### Poisson's ratio and mean nearest-neighbour distance for a set of crystals of space group Immm

The following table gathers calculated Poisson's ratio and mean nearest-neighbour distance for 14 crystals of space group Immm. The calculations were performed in VASP at the PBEsol level.

| crystal | Poisson's ratio | mean nearest-neighbour distance (Å) |
|---|---|---|
| Mg6SiGe2 | 0.1732 | 2.7434 |
| W3GeO8 | 0.3283 | 1.9268 |
| YIn2N3 | 0.2642 | 2.3237 |
| WMo3Si8 | 0.1660 | 2.5862 |
| Ba5Se4S | 0.2626 | 3.2340 |
| Sn3PbO8 | 0.3154 | 2.0775 |
| AgW3 | 0.3465 | 2.6743 |
| Cs2PtS2 | 0.2928 | 2.8111 |
| ScTi2N3 | 0.2146 | 2.1193 |
| FeW2B2 | 0.2533 | 2.0958 |
| Y2AlN3 | 0.2622 | 2.2261 |
| WGe3O8 | 0.2393 | 1.9247 |
| K2PdO2 | 0.3827 | 2.2585 |
| HfSi3O8 | 0.2632 | 1.8083 |

Knowing the mean nearest-neighbour distance of a crystal in this set would tell one little about its Poisson's ratio. Of the crystals in the table, Ba5Se4S has the largest mean nearest-neighbour distance, at 3.2340 Å, and HfSi3O8 the smallest, at 1.8083 Å. A similar mean nearest-neighbour distance does not guarantee a similar Poisson's ratio: Y2AlN3 (2.2261 Å) and K2PdO2 (2.2585 Å) have Poisson's ratios of 0.2622 and 0.3827 respectively.